We calculated the elastic constant C11 and elastic constant C44 of 13 elemental crystals with revPBE in SIESTA 5.4.2. The table reports the results.

```
crystal  structure  C11 (GPa)  C44 (GPa)
Hg          I4/mmm      44.20       1.04
Sn          I4/mmm      50.69      10.31
Al             hcp     129.81      13.76
Ba             bcc      38.48      17.74
Sr             bcc      26.34      18.39
Au             fcc     140.79      36.59
Si        P6_3/mmc     175.60      50.22
Ti             fcc     126.59      60.47
Pd             fcc     182.59      63.67
Pt             fcc     278.82      67.32
Ni             fcc     221.59     116.59
W              bcc     513.99     139.26
C         P6_3/mmc    1139.96     442.98
```

Of all crystals in the table, C has the highest elastic constant C44, at 442.98 GPa. The lowest elastic constant C44 belongs to Hg, at 1.04 GPa. Where the elastic constant C11 is higher, the elastic constant C44 is usually higher too. Sn and Sr form an exception. The elastic constant C11 of Sn (50.69 GPa) is higher than that of Sr (26.34 GPa). Even so, the elastic constant C44 of Sn (10.31 GPa) is lower than that of Sr (18.39 GPa).